For this exercise we computed the maximum shift of a host atom, density of states near the Fermi level and defect formation energy of 12 point defects in crystals that contain arsenic with PBEsol, using VASP, and collected the results in the following table.

| crystal | crystal structure | defect | max. shift of a host atom (Å) | DOS within 0.4 eV of the Fermi level (states/eV per atom) | defect formation energy (eV) |
|---|---|---|---|---|---|
| Ga2SbAs | R3m | H interstitial, cell of 33 atoms | 0.46 | 0.110 | 1.29 |
| Ga2InSbAs2 | P3m1 | H interstitial, cell of 25 atoms | 0.48 | 0.120 | 1.17 |
| AlBAsN | Cm | Al vacancy, cell of 35 atoms | 1.37 | 0.148 | −0.41 |
| GaBAsP | R3m | P interstitial, cell of 29 atoms | 0.83 | 0.148 | 1.14 |
| B2AsN | Pm | N-on-As antisite (site 1 of 3), cell of 24 atoms | 0.37 | 0.166 | −2.42 |
| AlBSbAs | Pmm2 | B vacancy, cell of 31 atoms | 0.35 | 0.204 | −0.70 |
| ScAlInAs3 | P3m1 | In interstitial, cell of 25 atoms | 2.20 | 0.312 | 1.33 |
| Cu8Sb3As | P4mm | As-on-Sb antisite (site 3 of 3), cell of 24 atoms | 0.22 | 0.315 | −0.01 |
| GaIn2SbAs2 | P3m1 | In vacancy (next to 3 As and 1 Sb), cell of 23 atoms | 0.64 | 0.345 | 2.45 |
| GaIn5As6 | Amm2 | In vacancy (next to 6 As, 1 Ga and 1 In), cell of 23 atoms | 1.00 | 0.349 | 0.93 |
| LiMnAs | P4/nmm | Mn-on-As antisite, cell of 24 atoms | 0.08 | 0.491 | 4.74 |
| CdSnAs2 | R-3m | As-on-Sn antisite, cell of 28 atoms | 0.11 | 0.508 | 0.48 |

A plot of the defect formation energy against the density of states near the Fermi level would show the points scattered without a clear trend. As for the defect formation energy, the two ends of the range are marked by the Mn-on-As antisite in LiMnAs with 4.74 eV and by the N-on-As antisite in B2AsN with −2.42 eV.

The defects are taken to be neutral, with energies given for atoms exchanged with the pure elements.